The table lists effective hole mass and minimum direct gap for 7 crystals that contain copper, calculated with r2SCAN in GPAW.

```
crystal	hole mass (mₑ)	minimum direct gap (eV)
AlCuMo2O8 (P2)	1.6	0.71
Cu4ICl3 (P-43m)	0.9	0.98
Cu2SiSe3 (Cc)	0.3	0.68
VCu3SeS3 (R3m)	0.7	1.46
YTi2CuO6 (Pmn2_1)	4.3	0.87
TlCuO (P4_322)	1.9	0.74
Cu4I3Cl (P-43m)	0.6	1.30
```

The largest effective hole mass belongs to YTi2CuO6 (4.3 mₑ), the smallest to Cu2SiSe3 (0.3 mₑ). Minimum direct gap and effective hole mass are not clearly related in these data. The 3 entries that contain oxygen average 2.6 mₑ in effective hole mass, against 0.6 mₑ for all other entries.